For 8 films with (110) faces, the table gives the mean nearest-neighbour distance, ionisation energy and minimum direct gap as calculated with LDA in the unnamed plane-wave code.

```
crystal       crystal structure    film  mean nearest-neighbour distance (Å)  ionisation energy (eV)  minimum direct gap (eV)
K3Sb(110)                 Fm-3m   8.7 Å                               3.3830                    3.08                     0.29
PbTe(110)             rock salt  13.5 Å                               3.0374                    4.88                     0.72
InSb(110)           zinc blende  18.2 Å                               2.7842                    4.66                     0.35
AlAgTe2(110)              I-42d  11.0 Å                               2.6012                    5.55                     1.49
SiS2(110)                 I-42d  13.3 Å                               2.0890                    6.83                     2.33
TiO2(110)                rutile   6.4 Å                               1.8310                    7.79                     2.41
MgV2O6(110)                C2/m  12.7 Å                               1.7266                    7.61                     2.54
Li2SiO3(110)             Cmc2_1   4.6 Å                               1.6555                    6.77                     4.27
```

TiO2(110) has the highest ionisation energy in the table, 7.79 eV, and K3Sb(110) the lowest ionisation energy, 3.08 eV. A larger minimum direct gap tends to go with a higher ionisation energy. Not all crystals follow this. Li2SiO3(110) has a larger minimum direct gap than TiO2(110) (4.27 eV against 2.41 eV) but a lower ionisation energy (6.77 eV against 7.79 eV). Averaged over the 3 crystals that contain oxygen, the ionisation energy is 7.39 eV. For the others it is 5.00 eV.